**Calculated minimum direct gap and volume per atom of crystals of space group P6_3/mmc**

Listed below are 6 crystals of space group P6_3/mmc and their minimum direct gap and volume per atom, each computed in Quantum ESPRESSO with PBEsol.

| crystal | minimum direct gap (eV) | volume per atom (Å³) |
|---|---|---|
| YN | 0.9 | 16.756 |
| LiTaSe2 | 1.5 | 17.506 |
| NaBeSb | 1.6 | 22.623 |
| ScBiO3 | 1.8 | 15.039 |
| Li3As | 1.8 | 15.713 |
| LiGaO2 | 2.9 | 10.828 |

In general, the minimum direct gap is smaller where the volume per atom is larger. A counterexample is NaBeSb, whose volume per atom (22.623 Å³) is larger than that of YN (16.756 Å³) but whose minimum direct gap (1.6 eV) is larger than the value for YN (0.9 eV). A mean minimum direct gap of 2.1 eV is obtained for the 3 crystals that contain lithium, compared with 1.4 eV for the others.